**Results for point defects in crystals that contain carbon: density of states near the Fermi level and distance to the site's neighbours**

The table lists density of states near the Fermi level and distance to the site's neighbours for 9 point defects in crystals that contain carbon. All values were calculated with r2SCAN in VASP.

```
crystal   crystal structure                      defect  DOS within 0.4 eV of the Fermi level (states/eV per atom)  mean distance to neighbours (Å)
NbSiC2                 P3m1                     16.7% N                                                        0.4                           2.0422
Ti2AlC             P6_3/mmc  Ga-doped, cell of 32 atoms                                                        0.4                           2.9626
Nb2CS2                    –              7.14% P, sheet                                                        0.3                           2.5236
Cr2AlC             P6_3/mmc  Ga-doped, cell of 32 atoms                                                        0.8                           2.7318
Zr2NbC2N              P-3m1  Ta-doped, cell of 24 atoms                                                        0.3                           2.2623
Ti6C5N                P-3m1                    16.7% Hf                                                        0.2                           2.2578
TiMo3CN3               P3m1                     16.7% W                                                        0.5                           2.1235
TiTaCN                  R3m                       25% O                                                        0.3                           2.3013
ZrHfCN                  R3m  Ge-doped, cell of 28 atoms                                                        0.2                           2.4966
```

For Ga-doped Ti2AlC the distance to the site's neighbours is 2.9626 Å, the largest value here. For NbSiC2 with 16.7% N it is 2.0422 Å, the smallest value. No clear link between the density of states near the Fermi level and the distance to the site's neighbours is seen here. Splitting the table, the 5 crystals that contain nitrogen average 2.2883 Å in distance to the site's neighbours. The others average 2.5650 Å.